**Crystals that contain oxygen, calculated minimum direct gaps**

Below are calculated values of the minimum direct gaps for 12 crystals that contain oxygen. The method throughout was rSCAN, run in VASP 6.6.1. The crystal structures had been relaxed beforehand with PBEsol. No calculation was needed for the mean atomic mass, which is fixed by the formula.

```
crystal	structure	minimum direct gap (eV)	mean atomic mass (u)
Bi2O3	P2_1/c	2.770	93.2
HfO2	fluorite	4.376	70.2
La2SO2	P-3m1	3.650	68.4
La2ScBiO6	Fm-3m	0.355	62.8
Ba3Sc2O6	I4/mmm	2.333	54.4
SnTeO4	Cmmm	2.077	51.7
TaVO5	P2_1/m	1.993	44.6
GaCuO2	P6_3/mmc	2.138	41.3
ZrTiGe2O6	P4/mmm	1.800	38.0
AlGaCu2O4	P-3m1	2.635	36.0
MgZn3O4	Cm	1.810	35.6
MgO	R-3m	4.917	20.2
```

The largest minimum direct gap in the table belongs to MgO (4.917 eV), and the smallest to La2ScBiO6 (0.355 eV). As far as this table goes, knowing the mean atomic mass of a crystal tells one little about its minimum direct gap.